Calculations with PET-OMAD-S in UPET yield the elastic constant C33, volume per atom and elastic constant C12 of the 6 crystals of space group P-6m2 that contain yttrium in the table.

```
crystal   C33 (GPa)  volume per atom (Å³)  C12 (GPa)
Y2AlP3          183                  20.4       53.6
Y2GaP3          154                  20.6       50.1
LaYO3           290                  20.7       85.8
Y2TlP3          157                  22.7       51.0
La2Y2Si3         76                  30.5       61.6
CaLiY6           58                  30.6       22.3
```

- The elastic constant C12 and the elastic constant C33 tend to increase together across the table.
- A counterexample is La2Y2Si3, whose elastic constant C12 of 61.6 GPa is higher than the 51.0 GPa of Y2TlP3, while its elastic constant C33, 76 GPa, is lower than the 157 GPa found for Y2TlP3.
- In the table, the highest elastic constant C12 belongs to LaYO3 (85.8 GPa) and the lowest elastic constant C12 to CaLiY6 (22.3 GPa).